### Crystals that contain niobium, formation energy, mean nearest-neighbour distance and density of states near the Fermi level from calculation

Listed are 11 crystals that contain niobium with their formation energy, mean nearest-neighbour distance and density of states near the Fermi level, as calculated with r2SCAN in VASP.

| crystal | structure | formation energy (eV/atom) | mean nearest-neighbour distance (Å) | DOS within 0.2 eV of the Fermi level (states/eV per atom) |
|---|---|---|---|---|
| TiNbAl5Cu | P4/mmm | −0.2986 | 2.69 | 0.675 |
| Nb4W5 | P-3m1 | −0.0616 | 2.75 | 0.550 |
| NbCrC | P4/nmm | −0.3564 | 2.04 | 0.535 |
| NbAl | P4/mmm | −0.3463 | 2.83 | 0.471 |
| YNbCoAu | Amm2 | −0.1435 | 2.65 | 0.464 |
| Ta2NbMoC2 | P3m1 | −0.5596 | 2.17 | 0.328 |
| Nb2VSi5Ge | I4mm | −0.3323 | 2.63 | 0.324 |
| Hf4NbN5 | R-3m | −1.8354 | 2.23 | 0.293 |
| NbV2CN2 | Pm | −0.9024 | 1.97 | 0.223 |
| Ta2NbCN2 | Amm2 | −1.0602 | 2.10 | 0.215 |
| NbSiAs | P4/nmm | −0.6503 | 2.61 | 0.183 |

Mean nearest-neighbour distance and formation energy tend to rise together, a larger mean nearest-neighbour distance mostly going with a higher formation energy. Although the mean nearest-neighbour distance of NbAl is larger than that of YNbCoAu (2.83 Å against 2.65 Å), its formation energy is lower (−0.3463 eV/atom against −0.1435 eV/atom). Among these crystals the mean nearest-neighbour distance is largest for NbAl (2.83 Å) and smallest for NbV2CN2 (1.97 Å).